# A comparison of net spin moment per atom, density of states near the Fermi level and degree of spin polarisation near the Fermi level among crystals of space group P-6m2

The net spin moment per atom, density of states near the Fermi level and degree of spin polarisation near the Fermi level shown below for 12 crystals of space group P-6m2 were calculated with PBE, with every run done in GPAW. The crystal structures used here had been relaxed beforehand with PBEsol.

| crystal | net moment per atom (μB) | DOS within 0.2 eV of the Fermi level (states/eV per atom) | degree of spin polarisation (%) |
|---|---|---|---|
| Al7Co | 0.049 | 0.43 | 10.9 |
| HfCrN2 | 0.428 | 0.49 | 29.2 |
| NbRuBr2N2 | 0.588 | 0.57 | 45.4 |
| Mn2AlAs3 | 0.982 | 0.65 | 7.0 |
| Mn3Fe3Sn2 | 1.378 | 0.74 | 29.9 |
| Mn4TeSeS2 | 1.924 | 0.76 | 0.0 |
| YGaFe3Bi | 0.883 | 0.88 | 10.6 |
| Fe2AsBr | 0.921 | 0.89 | 48.6 |
| Fe2AsCl | 0.917 | 0.92 | 46.4 |
| Cr4AlPbC2 | 0.305 | 0.92 | 9.7 |
| Co3Au3Sn2 | 0.413 | 1.08 | 59.2 |
| Ru4SiGe | 0.066 | 1.44 | 7.3 |

Of all the crystals in the table, Co3Au3Sn2 has the highest degree of spin polarisation near the Fermi level (59.2 %) and Mn4TeSeS2 has the lowest degree of spin polarisation near the Fermi level (0.0 %). The degree of spin polarisation near the Fermi level and the density of states near the Fermi level appear to vary independently here. Averaged over the 3 crystals that contain aluminium, the degree of spin polarisation near the Fermi level is 9.2 %. For the remaining crystals the mean is 30.7 %.